# Computed elastic constant C33, elastic constant C13, elastic constant C44 and degree of spin polarisation near the Fermi level for crystals of three elements

Using PBE as implemented in the unnamed plane-wave code, we computed the elastic constant C33, elastic constant C13, elastic constant C44 and degree of spin polarisation near the Fermi level of 6 crystals of three elements. The table below summarizes these values.

| crystal | structure | C33 (GPa) | C13 (GPa) | C44 (GPa) | degree of spin polarisation (%) |
|---|---|---|---|---|---|
| BaEuSi4 | P-3m1 | 63 | 34.0 | 52.3 | 38 |
| Fe2NiRu | P4/mmm | 140 | 127.7 | 95.8 | 25 |
| ZnCuO2 | P-4m2 | 163 | 121.8 | 47.1 | 48 |
| FeHgPt2 | P4/mmm | 201 | 133.9 | 34.9 | 52 |
| Fe4Co3Ni | I4/mmm | 218 | 173.0 | 129.4 | 70 |
| VBO3 | R-3c | 231 | 118.6 | 86.3 | 100 |

Of all the entries, VBO3 reaches the highest degree of spin polarisation near the Fermi level, 100 %, whereas Fe2NiRu shows the lowest, 25 %. The degree of spin polarisation near the Fermi level and the elastic constant C33 largely move together, so a higher degree of spin polarisation near the Fermi level mostly comes with a higher elastic constant C33. Compare BaEuSi4 with Fe2NiRu. The degree of spin polarisation near the Fermi level is higher for BaEuSi4 (38 % against 25 %), but the elastic constant C33 of BaEuSi4 is lower (63 GPa against 140 GPa).